Below are the density, density of states near the Fermi level and mean nearest-neighbour distance for 9 crystals that contain antimony. All values were calculated with PBE using VASP 6.6.1.

| crystal | structure | density (g/cm³) | DOS within 0.2 eV of the Fermi level (states/eV per atom) | mean nearest-neighbour distance (Å) |
|---|---|---|---|---|
| Zn3Pt3SnSb | Pmm2 | 12.16 | 0.3 | 2.68 |
| InCuAu2Sb | P3m1 | 10.95 | 0.4 | 2.74 |
| MnAuSb | half-Heusler | 9.27 | 0.5 | 2.79 |
| Cu6SnSb | Pmm2 | 8.70 | 0.2 | 2.64 |
| GaSb | WC type | 6.57 | 0.5 | 3.18 |
| SrCu2Sb2 | P-4m2 | 6.06 | 0.4 | 2.77 |
| InSbSe2O2 | Cmmm | 5.87 | 0.4 | 2.29 |
| Ba4BiSb | I4mm | 5.36 | 0.6 | 3.60 |
| CaZrSi2Sb2 | Imm2 | 4.92 | 0.6 | 2.76 |

On the whole, the mean nearest-neighbour distance is larger where the density of states near the Fermi level is higher. The tendency does not hold for InSbSe2O2 and Zn3Pt3SnSb: InSbSe2O2 has the higher density of states near the Fermi level, 0.4 states/eV per atom against 0.3 states/eV per atom, but a smaller mean nearest-neighbour distance, 2.29 Å against 2.68 Å. Likewise, CaZrSi2Sb2 does not fit the pattern when set beside MnAuSb. Its density of states near the Fermi level is higher (0.6 states/eV per atom against 0.5 states/eV per atom), yet the mean nearest-neighbour distance of CaZrSi2Sb2 is smaller than that of MnAuSb, 2.76 Å against 2.79 Å. For the mean nearest-neighbour distance, the extremes are Ba4BiSb at 3.60 Å and InSbSe2O2 at 2.29 Å.